# The surface energy and ionisation energy of films with (11-20) faces that contain oxygen

Calculated surface energy and ionisation energy are given for 9 films with (11-20) faces that contain oxygen. The calculations were done with PBE in GPAW 26.7.0.

| crystal | crystal structure | film | surface energy (J/m²) | ionisation energy (eV) |
|---|---|---|---|---|
| Li2NbBiO6(11-20) | R-3 | 10.5 Å | 0.9 | 7.1 |
| LiBiO3(11-20) | R-3c | 10.9 Å | 1.1 | 7.0 |
| MgZn2HgO4(11-20) | P3m1 | 6.7 Å | 0.7 | 5.7 |
| MgZn2CdO4(11-20) | P3m1 | 5.0 Å | 0.9 | 5.7 |
| KCaCO3F(11-20) | P-6m2 | 7.7 Å | 0.4 | 5.7 |
| AlBiO3(11-20) | R3c | 8.1 Å | 1.0 | 5.3 |
| In2CO(11-20) | P3m1 | 7.4 Å | 0.9 | 4.9 |
| NaNbO2(11-20) | P6_3/mmc | 4.5 Å | 1.7 | 2.7 |
| BaZrO2(11-20) | R3m | 5.6 Å | 0.1 | 2.1 |

- The surface energy and the ionisation energy are not related in any clear way here.
- At the top of the range in ionisation energy stands Li2NbBiO6(11-20), with 7.1 eV. At the bottom stands BaZrO2(11-20), with 2.1 eV.
- Of these crystals, 3 contain bismuth. Their mean ionisation energy is 6.5 eV. For the others, it is 4.5 eV.